This table collects 14 crystals with the Heusler structure together with their lattice parameter a and density. The values come from calculations with r2SCAN, run in GPAW. The mean atomic mass is worked out from the formula, not from the calculations.

| crystal | a (Å) | density (g/cm³) | mean atomic mass (u) |
|---|---|---|---|
| Au2PdSn | 6.6174 | 14.190 | 154.8 |
| ScAg2Au | 6.6212 | 10.472 | 114.4 |
| LiZn2Pt | 6.0456 | 10.004 | 83.2 |
| MnGaPd2 | 6.1712 | 9.539 | 84.4 |
| ZrInCu2 | 6.3852 | 8.500 | 83.3 |
| MgNi2Sn | 6.1110 | 7.579 | 65.1 |
| LiGa2Ni | 5.8478 | 6.812 | 51.3 |
| LiAlAg2 | 6.2928 | 6.655 | 62.4 |
| Li2AgSn | 6.4970 | 5.824 | 60.1 |
| Li2CuSb | 6.3256 | 5.227 | 49.8 |
| CsNa2Sb | 8.0711 | 3.798 | 75.2 |
| RbLi2Sb | 7.4134 | 3.605 | 55.3 |
| CsK2Sb | 8.6265 | 3.444 | 83.2 |
| CsK2P | 8.1181 | 3.005 | 60.5 |

There is a tendency here: a higher density usually goes along with a higher mean atomic mass. Here is one case that does not fit: the density is 6.812 g/cm³ for LiGa2Ni and 3.444 g/cm³ for CsK2Sb, while the mean atomic mass is 51.3 u for LiGa2Ni and 83.2 u for CsK2Sb, so LiGa2Ni has the lower mean atomic mass of the two. CsK2Sb has the heavier atoms but also the larger volume per atom, 40.1 Å³ compared with 12.5 Å³ for LiGa2Ni. The extra room explains why CsK2Sb ends up the less dense of the two. If you take only the 3 crystals that contain caesium, their density averages 3.416 g/cm³, compared with 8.037 g/cm³ for the rest. Of all the crystals in the table, Au2PdSn has the highest density, 14.190 g/cm³, and CsK2P has the lowest, 3.005 g/cm³.